For each of 8 crystals of three elements the table gives minimum optical phonon frequency, density and bulk modulus from LDA calculations run in CP2K.

| crystal | structure | min. optical phonon at Γ (cm⁻¹) | density (g/cm³) | bulk modulus (GPa) |
|---|---|---|---|---|
| Hg2TeS | P-4m2 | 17.6 | 7.99 | 54 |
| ZnHgSe2 | P6_3mc | 22.3 | 7.09 | 62 |
| Cd3HgSe4 | P-43m | 27.9 | 6.40 | 56 |
| GeSb4Se4 | P-3m1 | 28.2 | 6.31 | 50 |
| Ge3Se2S | Immm | −107.1 | 5.59 | 72 |
| AlIn2As3 | P3m1 | 39.6 | 5.17 | 64 |
| GaAlSb2 | Pmn2_1 | 40.7 | 5.03 | 56 |
| B2AsN | P-4m2 | 323.0 | 4.99 | 214 |

Sorting by minimum optical phonon frequency roughly reverses the order by density, with lower densities mostly among crystals of higher minimum optical phonon frequency. An exception: ZnHgSe2 has a higher minimum optical phonon frequency than Ge3Se2S (22.3 cm⁻¹ against −107.1 cm⁻¹), yet its density is higher (7.09 g/cm³ against 5.59 g/cm³). No crystal in the table exceeds Hg2TeS in density (7.99 g/cm³), and none falls below B2AsN (4.99 g/cm³). Averaged over the 3 crystals that contain mercury, the density is 7.16 g/cm³, against 5.42 g/cm³ for the rest.

Where a frequency in the table is negative, it is imaginary, and the structure is not stable in this arrangement.